# A computational survey of lattice parameter a and minimum direct gap in crystals with the rock-salt structure

For 13 crystals with the rock-salt structure, the lattice parameter a and minimum direct gap were determined by calculation. The method was PBEsol+D3 and the code was SIESTA.

```
crystal  a (Å)  minimum direct gap (eV)
CaS       5.60                    3.003
CaSe      5.84                    3.040
SrO       5.10                    3.224
AgCl      5.41                    3.343
NaI       6.31                    3.945
NaBr      5.88                    4.306
NaH       4.73                    4.640
CsCl      6.88                    5.069
NaCl      5.58                    5.157
KCl       6.25                    5.224
CsF       5.91                    5.757
AlN       4.04                    5.840
NaF       4.60                    6.287
```

For the crystals listed, knowledge of the lattice parameter a gives little indication of the minimum direct gap. Of the crystals considered, NaF has the largest minimum direct gap, at 6.287 eV, whereas CaS has the smallest, at 3.003 eV. For NaBr and CsF, the lattice parameter a differs only slightly (5.88 Å versus 5.91 Å), while the minimum direct gap differs clearly (4.306 eV versus 5.757 eV). The minimum direct gap declines consistently through NaF 6.287 eV, NaCl 5.157 eV, NaBr 4.306 eV, NaI 3.945 eV, a sequence in which only one element changes, down a single group.